The table contains 18 crystals of three elements. For each crystal it shows the bulk modulus, elastic constant C44 and shear modulus, calculated with CHGNet 0.3.0 in the chgnet package.

```
crystal         structure  bulk modulus (GPa)  C44 (GPa)  shear modulus (GPa)
MnGaCo2           Heusler                 189       59.1                   45
FeSbO4             I4_1md                 132       56.1                   58
MgFe2O4            spinel                 109       55.2                   43
BaNbO3   cubic perovskite                 139       39.3                   49
In2MoO6          P4_2/mnm                 131       36.8                   42
CrWO6               Fm-3m                 180       35.5                   63
Fe3SbO7               R3m                  87       33.8                   23
MgCoO2               P3m1                  92       30.6                   29
ZrSO                P2_13                 112       27.1                   14
TaSbO5               I4mm                 115       18.4                   46
CrSO6              P4/mmm                 106       17.6                   59
NaSbO3                R-3                  62       16.3                   25
Ga4As3N             P-43m                  41       14.5                   10
MnCuSb       half-Heusler                  95       11.3                   11
ScNiBi       half-Heusler                  90       10.9                   13
Ga4As3P             P-43m                  52       10.6                    9
K2NiF6              Fm-3m                  23       10.4                   10
ScNiSb       half-Heusler                  75        7.4                    7
```

The highest elastic constant C44 in the table belongs to MnGaCo2 (59.1 GPa), and the lowest to ScNiSb (7.4 GPa). The table shows a tendency for the elastic constant C44 to increase with the bulk modulus. Some crystals do not fit this tendency.

Compare CrSO6 and Fe3SbO7. CrSO6 has the higher bulk modulus, 106 GPa against 87 GPa. Its elastic constant C44, however, is lower: 17.6 GPa against 33.8 GPa. The mean elastic constant C44 is 48.4 GPa for the 3 crystals that contain iron and 23.1 GPa for the crystals that do not.